Using r2SCAN as implemented in VASP, the maximum atomic spin moment, maximum gap near the Fermi level and substitution energy were computed for 8 point defects in crystals that contain tellurium. The table summarizes these values.

| crystal | crystal structure | defect | max. spin moment of an atom (μB) | max. gap near the Fermi level (eV) | substitution energy (eV) |
|---|---|---|---|---|---|
| LiGaTe2 | I-42d | Ge-doped, cell of 40 atoms | 0.128 | 0.9 | 1.60 |
| Ga2Ag2Te3S | C2 | Sb-doped, cell of 32 atoms | 0.234 | 0.5 | 1.11 |
| ZnCdTe2 | Cm | Sb-doped, cell of 32 atoms | 0.295 | 0.6 | 2.52 |
| NaAlTeS | Pmm2 | Bi-doped, cell of 32 atoms | 0.326 | 0.3 | 1.37 |
| AlGaTeS2 | Imm2 | Bi-doped, cell of 30 atoms | 0.408 | 1.1 | 1.23 |
| CuPb2TeO6 | I4/m | P-doped, cell of 50 atoms | 0.619 | 0.4 | 4.70 |
| Mg2AlAgTe4 | I-42m | Ti-doped, cell of 40 atoms | 0.940 | 0.8 | 0.23 |
| CdTe | zinc blende | Fe-doped, cell of 32 atoms | 3.397 | 0.6 | 1.49 |

Sorting the crystals by maximum gap near the Fermi level reveals no consistent pattern in their substitution energy. If the table is divided into the 3 crystals that contain aluminium and the others, the mean substitution energy of the two groups is 0.94 eV and 2.28 eV respectively.